Below, the table shows the lattice parameter a and formation energy of 8 crystals of space group P-6m2 that contain germanium, as we calculate them with PET-MAD-S 1.6 in UPET. The mean atomic mass does not come from the calculations. It follows directly from the chemical formula.

```
crystal  a (Å)  formation energy (eV/atom)  mean atomic mass (u)
Si2GeSn   4.07                      0.1216                    62
Ge2Sn     4.24                      0.0589                    88
Li4InGe   4.61                     -0.2594                    36
InPd4Ge   4.43                     -0.4436                   102
HfPt4Ge   4.49                     -0.6351                   172
SiGe2     3.94                      0.0213                    58
SrAlGe    4.30                     -0.5594                    62
W2SiGe    3.19                      0.0786                   117
```

Most crystals follow one pattern here: the larger the lattice parameter a, the lower the formation energy. Li4InGe does not follow this trend. Its lattice parameter a is larger than that of SrAlGe (4.61 Å against 4.30 Å), but its formation energy is higher (-0.2594 eV/atom against -0.5594 eV/atom).